This table lists the density, transverse speed of sound and band gap of 8 crystals that contain tin. All values were calculated with PBE in Quantum ESPRESSO 7.5. Keep in mind that PBE tends to give band gaps smaller than measured values. Keep in mind that PBE tends to overestimate volumes a little. So its densities are slightly too low.

| crystal | structure | density (g/cm³) | transverse speed of sound (km/s) | band gap (eV) |
|---|---|---|---|---|
| Sr6SnPbO2 | Fm-3m | 5.26 | 2.576 | 0.000 |
| LaSn2Pb | P4/mmm | 8.36 | 1.701 | 0.000 |
| HfSi2SnO8 | I-4m2 | 6.02 | 3.928 | 2.613 |
| Si4SnC5 | I-4m2 | 4.19 | 6.061 | 1.147 |
| GeSnO4 | F-43m | 2.80 | 2.544 | 1.833 |
| SnSe | rock salt | 5.91 | 2.244 | 0.000 |
| MgSnO3 | cubic perovskite | 4.89 | 3.798 | 0.850 |
| NiCuSn | I4/mmm | 8.80 | 2.221 | 0.000 |

There is a trend here. As the band gap goes up, the transverse speed of sound tends to go up too. Expect some exceptions. Not every pair follows the trend. For GeSnO4 the band gap is 1.833 eV and the transverse speed of sound is 2.544 km/s. For MgSnO3 they are 0.850 eV and 3.798 km/s. So GeSnO4 has the larger band gap, but its transverse speed of sound is lower. Start with the extremes. Si4SnC5 has the highest transverse speed of sound in the table, at 6.061 km/s. LaSn2Pb has the lowest, at 1.701 km/s.